## Table of distance to the site's neighbours and change in volume per atom for manganese-doped crystals

Listed below are 8 manganese-doped crystals with their distance to the site's neighbours and change in volume per atom. All values were calculated with CHGNet 0.3.0 in the chgnet package.

\begin{tabular}{lrrrr}
\hline
crystal & crystal structure & defect & mean distance to neighbours (Å) & change in volume (\%) \\
\hline
Fe5Si3 & P6\_3/mcm & Mn-doped, cell of 32 atoms & 2.375 & 0.290 \\
YF3 & ReO3 type & Mn-doped, cell of 32 atoms & 2.114 & -3.047 \\
PbS & rock salt & Mn-doped, cell of 32 atoms & 2.670 & -2.260 \\
RuS2 & Pnnm & Mn-doped, cell of 24 atoms & 2.312 & -0.808 \\
FeNi3 & Cu3Au type & Mn-doped, cell of 32 atoms & 2.497 & 0.244 \\
MgZn3O4 & Cm & Mn-doped, −2.4\% biaxial strain in the (11-20) plane, cell of 32 atoms & 2.050 & 0.627 \\
InFeO3 & R32 & Mn-doped, cell of 40 atoms & 2.137 & 0.274 \\
Ti3NbAl2N2 & P3m1 & Mn-doped, cell of 32 atoms & 2.019 & -1.190 \\
\hline
\end{tabular}

No clear tendency is found when the distance to the site's neighbours is compared with the change in volume per atom in this set. Averaged over the 3 crystals that contain iron, the change in volume per atom comes to 0.269 %. The other crystals give a mean of -1.336 %. Of all crystals listed, Mn-doped MgZn3O4 has the largest change in volume per atom, at 0.627 %, and Mn-doped YF3 the smallest, at -3.047 %.